Calculated band gaps for crystals that contain oxygen

The following 13 crystals that contain oxygen were calculated with optB88-vdW in CP2K 2026.2, and the table reports their band gaps. All calculations start from structures relaxed with r2SCAN. The mean atomic mass column follows from the formula of each crystal and is included for reference.

\begin{tabular}{lrr}
\hline
crystal & band gap (eV) & mean atomic mass (u) \\
\hline
V2O5 (Pmmn) & 1.8 & 26 \\
Cs2O (R-3m) & 0.9 & 94 \\
Mg2ZnO3 (P3m1) & 2.0 & 27 \\
HfO2 (P4\_2/nmc) & 4.8 & 70 \\
Ba3Ta2O8 (R-3m) & 4.5 & 69 \\
Ba3As2O8 (R-3m) & 4.5 & 53 \\
BaTiSi3O9 (P-6c2) & 3.2 & 30 \\
MgZn2O3 (P3m1) & 1.2 & 34 \\
SrBi2O6 (P-31m) & 1.4 & 67 \\
GaHO2 (Pmn2\_1) & 3.4 & 26 \\
SnSiO4 (Cc) & 3.3 & 35 \\
ZnO (R3m) & 0.8 & 41 \\
ZrHf3O8 (Amm2) & 4.4 & 63 \\
\hline
\end{tabular}

- The mean atomic masses and band gaps listed here do not follow each other in any evident way.
- The band gaps range from 0.8 eV for ZnO to 4.8 eV for HfO2.
- A mean band gap of 1.3 eV is found for the 3 crystals that contain zinc, against 3.2 eV for all other entries.